Here we have 7 sheets that contain sulfur. For each one the table gives the electron affinity, ionisation energy, mean nearest-neighbour distance and minimum direct gap. These are calculated values, from PBE+D3 runs in SIESTA.

| crystal | form | electron affinity (eV) | ionisation energy (eV) | mean nearest-neighbour distance (Å) | minimum direct gap (eV) |
|---|---|---|---|---|---|
| SiS2 | 2 layers | 3.1 | 6.2 | 2.161 | 3.21 |
| GaS | 2 layers | 3.7 | 5.8 | 2.367 | 2.17 |
| ZnGa2S4 | single layer | 3.8 | 5.1 | 2.306 | 1.44 |
| In2S3 | single layer | 5.7 | 6.8 | 2.609 | 1.23 |
| Sb2S3 | single layer | 5.1 | 5.9 | 2.746 | 1.08 |
| Bi2S3 | turned 180°, S over S | 5.5 | 6.4 | 2.815 | 1.04 |
| LaBiS2O | 2 layers | 4.6 | 5.3 | 2.544 | 0.67 |

Now compare mean nearest-neighbour distance and electron affinity. Crystals with a larger mean nearest-neighbour distance mostly have a larger electron affinity as well. This is a tendency, not a strict rule. The trend does not hold for every pair. Compare GaS with ZnGa2S4. The mean nearest-neighbour distance of GaS is 2.367 Å, that of ZnGa2S4 is 2.306 Å. But the electron affinity of GaS is smaller, at 3.7 eV against 3.8 eV. For Bi2S3 the mean nearest-neighbour distance is 2.815 Å. No crystal in the table goes above that. For SiS2 it is 2.161 Å, and none goes below.